Below you'll find electron affinity and band gap for 14 films that contain tellurium. These are calculated values. I used GPAW with PBE0@PBE. Before these runs, the structures were relaxed with a different method, r2SCAN.

| crystal | crystal structure | film | electron affinity (eV) | band gap (eV) |
|---|---|---|---|---|
| SrTe(110) | rock salt | 11.9 Å | 2.0 | 2.92 |
| MgTe(11-20) | wurtzite | 11.4 Å | 2.6 | 4.11 |
| Cs2TeCl6(111) | Fm-3m | 12.0 Å | 2.7 | 4.24 |
| ZnCdTe2(11-20) | P3m1 | 8.8 Å | 3.0 | 3.19 |
| Mg3Zn2CdTe6(10-10) | P31m | 20.1 Å | 3.2 | 3.15 |
| Cd2HgTe2S(010) | Imm2 | 4.5 Å | 3.2 | 2.89 |
| Mg5Te3Se2(100) | C2/m | 4.6 Å | 3.3 | 2.95 |
| CdTe(11-20) | wurtzite | 11.5 Å | 3.4 | 2.81 |
| ZnCd2Te2Se(010) | Imm2 | 6.6 Å | 3.5 | 2.58 |
| PbTe(110) | rock salt | 13.7 Å | 3.5 | 1.92 |
| Cd2TeSe(100) | Pmn2_1 | 8.9 Å | 3.5 | 2.94 |
| Ge6TeSe5(010) | Cm | 11.9 Å | 3.7 | 1.87 |
| ZrGeTe4(110) | Cmc2_1 | 11.6 Å | 3.7 | 1.62 |
| Cs2TeI6(111) | Fm-3m | 20.1 Å | 3.8 | 2.70 |

There is a rough inverse trend. A larger band gap mostly comes with a smaller electron affinity. It doesn't hold for every pair. ZnCdTe2(11-20) has a band gap of 3.19 eV and SrTe(110) one of 2.92 eV. Still, the electron affinity of ZnCdTe2(11-20) (3.0 eV) is larger than that of SrTe(110) (2.0 eV). The band gap is almost equal for SrTe(110) (2.92 eV) and Cd2TeSe(100) (2.94 eV). The electron affinity is not. It is 2.0 eV for SrTe(110) and 3.5 eV for Cd2TeSe(100).